Below are 9 point defects in crystals that contain nitrogen. Their distance to the site's neighbours, change in volume per atom and maximum gap near the Fermi level were calculated with PBEsol. The program was the unnamed code.

```
crystal   crystal structure                                                                defect  mean distance to neighbours (Å)  change in volume (%)  max. gap near the Fermi level (eV)
Hf3N4                 I-43d                                            Ba-doped, cell of 28 atoms                             2.60                 6.731                                0.96
Ge3N4                 Fd-3m                                             S-doped, cell of 28 atoms                             2.32                 4.960                                0.62
Ba3ZnN2O             P4/mmm                                            Se-doped, cell of 28 atoms                             2.21                 4.554                                0.33
Ga3AlN4                P3m1    Pb-doped, +3% biaxial strain in the (0001) plane, cell of 32 atoms                             2.23                 2.198                                1.21
GaN             zinc blende                                            Cd-doped, cell of 32 atoms                             2.16                 2.069                                1.45
Y2ScGaN4                R3m                                            Cd-doped, cell of 32 atoms                             2.35                 1.921                                0.64
AlN                wurtzite  Ge-doped, +2.4% biaxial strain in the (0001) plane, cell of 48 atoms                             2.29                 1.840                                1.77
Al3InN4                P3m1                                            Zn-doped, cell of 32 atoms                             2.01                 0.816                                1.45
Th2SeN2              I4/mmm                                            Br-doped, cell of 25 atoms                             3.70                 0.557                                1.79
```

Crystals with a larger change in volume per atom mostly have a smaller maximum gap near the Fermi level. An exception is Ba-doped Hf3N4. Its change in volume per atom of 6.731 % is larger than the 4.554 % of Se-doped Ba3ZnN2O. Its maximum gap near the Fermi level of 0.96 eV is larger than the 0.33 eV of Se-doped Ba3ZnN2O. Group the crystals by whether they contain aluminium. There are 3 that do, with a mean maximum gap near the Fermi level of 1.48 eV. The others have a mean maximum gap near the Fermi level of 0.96 eV. The maximum gap near the Fermi level ranges from 0.33 eV for Se-doped Ba3ZnN2O to 1.79 eV for Br-doped Th2SeN2.